**Band gap, surface energy and ionisation energy for a set of films with (100) faces that contain tellurium**

For 12 films with (100) faces that contain tellurium, the band gap, surface energy and ionisation energy were calculated with PBEsol in GPAW 26.7.0 and collected in the table below.

\begin{tabular}{lrrrrr}
\hline
crystal & crystal structure & film & band gap (eV) & surface energy (J/m²) & ionisation energy (eV) \\
\hline
Tl2FeGeTe4(100) & I-42m & 12.3 Å & 0.15 & 0.197 & 4.80 \\
GaIn3Te4(100) & I-42m & 4.1 Å & 0.47 & 0.259 & 4.90 \\
Pb4TeSe2S(100) & C2/m & 21.3 Å & 0.49 & 0.479 & 5.09 \\
Te8S(100) & C2 & 14.7 Å & 0.50 & 0.206 & 4.70 \\
Sc2GeTe4(100) & I-4m2 & 11.7 Å & 0.52 & 0.315 & 4.84 \\
Cd2Pb3Te5(100) & C2/m & 12.8 Å & 0.65 & 0.352 & 4.87 \\
MgHg2Te2S(100) & Imm2 & 4.5 Å & 1.09 & 0.256 & 5.28 \\
MgHg2Te3(100) & I-4m2 & 6.9 Å & 1.11 & 0.260 & 5.09 \\
ZnCdHgTe3(100) & Imm2 & 6.7 Å & 1.19 & 0.280 & 5.06 \\
Cd3Te2Se(100) & I-4m2 & 6.7 Å & 1.34 & 0.314 & 5.29 \\
NaLiGa2Te4(100) & I-4 & 16.9 Å & 1.48 & 0.345 & 5.35 \\
Zn2CdTe3(100) & I-4m2 & 8.8 Å & 1.62 & 0.303 & 5.19 \\
\hline
\end{tabular}

The ionisation energy ranged from 4.70 eV for Te8S(100) to 5.35 eV for NaLiGa2Te4(100). Where the band gap was larger, the ionisation energy was mostly higher too. Cd2Pb3Te5(100) and Pb4TeSe2S(100) did not fit this. The band gap of Cd2Pb3Te5(100) was larger (0.65 eV against 0.49 eV), but its ionisation energy, 4.87 eV, was lower than the 5.09 eV of Pb4TeSe2S(100).